The table lists density of states near the Fermi level, outward shift of the neighbours and maximum shift of a host atom for 9 point defects in crystals that contain fluorine. I calculated every value with r2SCAN, running the unnamed code.

| crystal | crystal structure | defect | DOS within 0.4 eV of the Fermi level (states/eV per atom) | mean outward shift of neighbours (Å) | max. shift of a host atom (Å) |
|---|---|---|---|---|---|
| NbFeF6 | Fm-3m | Nb vacancy, cell of 31 atoms | 0.24 | 0.2 | 0.245 |
| Sr2Fe2Se2OF2 | I4/mmm | Sr vacancy, cell of 35 atoms | 0.23 | 0.2 | 0.239 |
| K2RhF6 | P-3m1 | K vacancy, cell of 26 atoms | 0.38 | 0.0 | 0.113 |
| RbAgF3 | cubic perovskite | Rb vacancy, cell of 34 atoms | 0.29 | 0.1 | 0.120 |
| CsAgF3 | I4/mcm | Ag vacancy, cell of 29 atoms | 0.22 | 0.3 | 0.464 |
| Ba6NO3F2 | C2/m | Ba vacancy (site 2 of 2), cell of 35 atoms | 0.14 | 0.3 | 0.397 |
| Ta2F | Fmmm | Ta vacancy, cell of 35 atoms | 0.56 | 0.1 | 0.381 |
| Ag2F | CdI2 type | F vacancy, cell of 26 atoms | 0.14 | 0.0 | 0.045 |
| TiCoF6 | Fm-3m | F vacancy, cell of 31 atoms | 0.38 | 0.0 | 0.219 |

Looking at maximum shift of a host atom, the Ag vacancy in CsAgF3 comes out highest at 0.464 Å and the F vacancy in Ag2F lowest at 0.045 Å. Broadly speaking, a crystal with a larger outward shift of the neighbours also has a larger maximum shift of a host atom, but the pattern is not strict. The Sr vacancy in Sr2Fe2Se2OF2 doesn't follow this. Its outward shift of the neighbours is larger than that of the Ta vacancy in Ta2F (0.2 Å against 0.1 Å), yet its maximum shift of a host atom, 0.239 Å, is smaller than the 0.381 Å of the Ta vacancy in Ta2F.